## Calculated maximum atomic spin moment, density of states near the Fermi level and degree of spin polarisation near the Fermi level of crystals of three elements

Here we give the maximum atomic spin moment, density of states near the Fermi level and degree of spin polarisation near the Fermi level of 9 crystals of three elements. The values come from RPBE calculations in VASP. The crystal structures were relaxed beforehand with PBE. The mean atomic mass is not a calculated result. It follows from the formula.

```
crystal          structure  max. spin moment of an atom (μB)  DOS within 0.2 eV of the Fermi level (states/eV per atom)  mean atomic mass (u)  degree of spin polarisation (%)
SrVO3     cubic perovskite                              0.36                                                        0.3                 37.31                            18.02
LaMnO3    cubic perovskite                              3.35                                                        0.2                 48.37                            20.95
SrCo2As2            I4/mmm                              0.52                                                        0.7                 71.07                            27.16
MgMnGe              P4/nmm                              2.24                                                        0.6                 50.62                            30.24
FePdAs               P-62m                              2.74                                                        1.0                 79.06                            52.21
LaFeO3    cubic perovskite                              2.81                                                        0.5                 48.55                            53.94
Co4PdPt               R-3m                              1.93                                                        1.1                 89.54                            66.33
LaCoO3                R-3c                              1.17                                                        0.7                 49.17                            69.78
NaFeSn            P6_3/mmc                              2.72                                                        1.2                 65.85                            71.15
```

The degree of spin polarisation near the Fermi level is highest for NaFeSn (71.15 %) and lowest for SrVO3 (18.02 %). As a rule, the density of states near the Fermi level is higher where the degree of spin polarisation near the Fermi level is higher. The rule does not always hold.

Among the departures from this tendency is LaFeO3. Its degree of spin polarisation near the Fermi level of 53.94 % exceeds the 27.16 % of SrCo2As2, whereas its density of states near the Fermi level (0.5 states/eV per atom) is lower than the 0.7 states/eV per atom found for SrCo2As2. Split the table in two. The 3 crystals that contain iron have a mean degree of spin polarisation near the Fermi level of 59.10 %. The remaining ones average 38.75 %.